Calculated lattice parameter a and lattice parameter b for crystals of space group Pmn2_1

Each row is one of 9 crystals of space group Pmn2_1, and the columns give the lattice parameter a and lattice parameter b. The numbers are calculated, using WC as implemented in GPAW.

```json
[
  {"crystal": "Cd2SeS", "a (Å)": 4.2050, "b (Å)": 8.424},
  {"crystal": "CdPbSe2", "a (Å)": 4.0290, "b (Å)": 7.254},
  {"crystal": "OsTeSe", "a (Å)": 3.9383, "b (Å)": 6.176},
  {"crystal": "MgZnO2", "a (Å)": 3.2680, "b (Å)": 5.604},
  {"crystal": "CdPbTe2", "a (Å)": 4.2992, "b (Å)": 7.495},
  {"crystal": "FeTeSe", "a (Å)": 3.7125, "b (Å)": 5.943},
  {"crystal": "CdPbS2", "a (Å)": 3.8710, "b (Å)": 7.107},
  {"crystal": "Cd2TeS", "a (Å)": 4.3446, "b (Å)": 8.727},
  {"crystal": "RuTeSe", "a (Å)": 3.8927, "b (Å)": 6.167}
]
```

The lattice parameter a is largest for Cd2TeS (4.3446 Å) and smallest for MgZnO2 (3.2680 Å). As a rough pattern, crystals with a larger lattice parameter a also tend to have a larger lattice parameter b, though not every pair follows it. Not every pair fits. For OsTeSe the lattice parameter a is 3.9383 Å and for CdPbS2 it is 3.8710 Å, so OsTeSe is ahead there. Its lattice parameter b, however, is smaller: 6.176 Å for OsTeSe, 7.107 Å for CdPbS2.